# Minimum optical phonon frequency and elastic constant C11 across a set of crystals that contain titanium

Each row of the table is one of 17 crystals that contain titanium. The columns hold minimum optical phonon frequency and elastic constant C11. These were obtained from calculations with PET-OMat-S in UPET.

```
crystal               min. optical phonon at Γ (cm⁻¹)  C11 (GPa)
SrTi2Si2 (P-3m1)                               105.21       76.7
Ti4TaN5 (P-6m2)                                 89.79      518.8
TiNiSi4 (R-3m)                                 158.54      188.5
HfTi5Ga4 (P4/m)                                 85.57      214.1
HfTiAl3C4 (P-6m2)                               60.01      389.1
TiTa2N3 (P-6)                                  154.72      456.2
TiNi2Cu (R3m)                                   73.71      220.0
Ti2Ni (antifluorite)                           211.31      153.2
Ti2AlW (P4/mmm)                                184.28      219.5
Ti3VO8 (P-4m2)                                  65.45      233.6
TiAl3Ni3Mo (R3m)                                85.83      240.5
Ti2NiRu (P4/mmm)                               140.68      268.1
Ti2MoSiC2 (P-6m2)                               76.66      347.3
Ti2AgPt (P4/mmm)                                77.84      210.9
TiMo3C4 (P3m1)                                 103.42      333.1
TiTaAlW (P4mm)                                 134.87      263.1
Ti2SiC (R-3m)                                  198.16      281.2
```

No clear tendency links the elastic constant C11 to the minimum optical phonon frequency in these data. The highest minimum optical phonon frequency in the table is that of Ti2Ni, 211.31 cm⁻¹. The lowest is that of HfTiAl3C4, 60.01 cm⁻¹. For TiNi2Cu the elastic constant C11 is 220.0 GPa, and for Ti2AlW it is 219.5 GPa. These are close. The minimum optical phonon frequency is 73.71 cm⁻¹ and 184.28 cm⁻¹, which is a clear difference. Whether each crystal can be made is not determined by calculations of this kind. Some are known only on paper.